Calculations with PET-OMat-S in UPET give the density, elastic constant C11 and bulk modulus of the 17 crystals of space group P-4m2 shown in the table.

<table>
<tr><th>crystal</th><th>density (g/cm³)</th><th>C11 (GPa)</th><th>bulk modulus (GPa)</th></tr>
<tr><td>Gd2O3</td><td>7.25</td><td>172</td><td>103</td></tr>
<tr><td>Hf2AlAsTe2</td><td>8.72</td><td>158</td><td>48</td></tr>
<tr><td>GaAgSe2</td><td>5.40</td><td>77</td><td>50</td></tr>
<tr><td>SnC3</td><td>6.18</td><td>302</td><td>200</td></tr>
<tr><td>Al2GaTlSb4</td><td>5.25</td><td>75</td><td>41</td></tr>
<tr><td>Fe2Co3Cu3</td><td>8.72</td><td>204</td><td>161</td></tr>
<tr><td>Li2FeTe2</td><td>4.17</td><td>51</td><td>25</td></tr>
<tr><td>MnCoNi3Pt3</td><td>13.87</td><td>251</td><td>179</td></tr>
<tr><td>GeC3</td><td>5.17</td><td>535</td><td>248</td></tr>
<tr><td>Mn3Fe3Sn2N2</td><td>8.18</td><td>164</td><td>94</td></tr>
<tr><td>Cd2Co3Ni3C2</td><td>8.80</td><td>317</td><td>192</td></tr>
<tr><td>InBN2</td><td>6.25</td><td>351</td><td>199</td></tr>
<tr><td>V2AgSb3</td><td>8.06</td><td>125</td><td>98</td></tr>
<tr><td>CrFeN2</td><td>5.69</td><td>270</td><td>198</td></tr>
<tr><td>Ge2SnPb</td><td>6.16</td><td>77</td><td>41</td></tr>
<tr><td>SiC3</td><td>3.29</td><td>606</td><td>263</td></tr>
<tr><td>Zr2SiGeS2</td><td>5.49</td><td>225</td><td>120</td></tr>
</table>

As a rule, though not without exception, a crystal with a higher bulk modulus also has a higher elastic constant C11. The trend does not hold for every pair. GaAgSe2 has the higher bulk modulus (50 GPa against 48 GPa), yet its elastic constant C11 is lower than that of Hf2AlAsTe2 (77 GPa against 158 GPa).